## Table of minimum direct gap and volume per atom for crystals that contain tin

For 14 crystals that contain tin, the table gives minimum direct gap and volume per atom as calculated with PBEsol+U in VASP 6.6.1.

| crystal | minimum direct gap (eV) | volume per atom (Å³) |
|---|---|---|
| Cu2ZnSnSe4 (I-4) | 0.21 | 22.48 |
| GeSn3O8 (P2/m) | 0.82 | 11.56 |
| GeSnO4 (Cmmm) | 0.83 | 10.90 |
| SnO2 (P4_2/mnm) | 0.89 | 12.20 |
| Mg3Sn2O5 (I4/mmm) | 1.16 | 13.82 |
| SnO2 (Fd-3m) | 1.62 | 28.81 |
| TiSnO4 (I4_1md) | 2.12 | 11.52 |
| HfSnO4 (I4_1md) | 2.23 | 12.32 |
| TiSnPb2O6 (Pm) | 2.29 | 13.16 |
| Ba2TiSnO6 (Amm2) | 2.34 | 13.55 |
| TiSnPb2O6 (Fm-3m) | 2.58 | 12.92 |
| TiSnPb2O6 (I4mm) | 2.64 | 13.02 |
| SnSiO4 (F-43m) | 2.97 | 22.39 |
| Zn2SiSnO6 (R3) | 3.02 | 9.71 |

No clear link between volume per atom and minimum direct gap appears in these data. Of all entries, SnO2 (Fd-3m) has the largest volume per atom (28.81 Å³) and Zn2SiSnO6 the smallest (9.71 Å³). For SnO2 (P4_2/mnm), volume per atom 12.20 Å³ and minimum direct gap 0.89 eV, for HfSnO4, 12.32 Å³ and 2.23 eV: close in volume per atom, clearly apart in minimum direct gap.